Minimum direct gaps: calculated values for crystals that contain chlorine

For 6 crystals that contain chlorine, the minimum direct gaps were calculated with HSE06@PBE in GPAW. The results are listed in the table below. The structures used here come from an earlier relaxation with r2SCAN. No calculation is involved in the mean atomic mass, which follows from the composition given by the formula.

```
crystal            mean atomic mass (u)  minimum direct gap (eV)
Hg2ICl (I4mm)                       141                     3.39
Ba2NCl (R-3m)                        81                     2.05
KLiSn4Cl10 (I422)                    55                     3.75
CaBrCl (P2/m)                        52                     6.36
SrClF (P4/nmm)                       47                     7.39
CaCl2 (rutile)                       37                     7.00
```

Of the crystals listed, SrClF has the largest minimum direct gap, 7.39 eV, and Ba2NCl has the smallest, 2.05 eV. Crystals with a higher mean atomic mass tend to have a smaller minimum direct gap. The tendency does not hold for Hg2ICl and Ba2NCl. The mean atomic mass of Hg2ICl, 141 u, is higher than that of Ba2NCl, 81 u, but its minimum direct gap, 3.39 eV, is larger than the 2.05 eV of Ba2NCl.